## Memo on Poisson's ratio and elastic constant C12 of crystals with the Heusler structure that contain iron

I ran PBEsol calculations in the unnamed code for 14 crystals with the Heusler structure that contain iron and collected their Poisson's ratio and elastic constant C12 in the table below.

| crystal | Poisson's ratio | C12 (GPa) |
|---|---|---|
| GaFeCo2 | 0.302 | 181.4 |
| AlFe2Mo | 0.366 | 223.9 |
| MnAlFe2 | 0.239 | 158.6 |
| V2CrFe | 0.300 | 128.2 |
| MnFe2Si | 0.370 | 254.7 |
| ZnFeCo2 | 0.321 | 184.9 |
| TmInFe2 | 0.320 | 73.0 |
| FeCo2Ge | 0.348 | 188.1 |
| AlFeCo2 | 0.277 | 73.8 |
| VAlFe2 | 0.243 | 136.6 |
| FeRu2Pb | 0.339 | 171.6 |
| V2FeMo | 0.296 | 135.9 |
| Al2FeRh | 0.256 | 134.2 |
| FeRu2Sn | 0.312 | 176.4 |

Of all entries, MnFe2Si shows the highest Poisson's ratio (0.370), while MnAlFe2 shows the lowest Poisson's ratio (0.239). In general, a higher elastic constant C12 goes with a higher Poisson's ratio in this set, with some exceptions.

I find that MnAlFe2 and TmInFe2 break the tendency. MnAlFe2 has the higher elastic constant C12 (158.6 GPa to 73.0 GPa), while its Poisson's ratio, 0.239, is lower than that of TmInFe2, 0.320. The elastic constant C12 of VAlFe2, 136.6 GPa, is close to that of V2FeMo, 135.9 GPa. Their Poisson's ratios are not close: 0.243 for VAlFe2 and 0.296 for V2FeMo. Mean Poisson's ratio: 0.276 for the 5 crystals that contain aluminium, 0.323 for the others.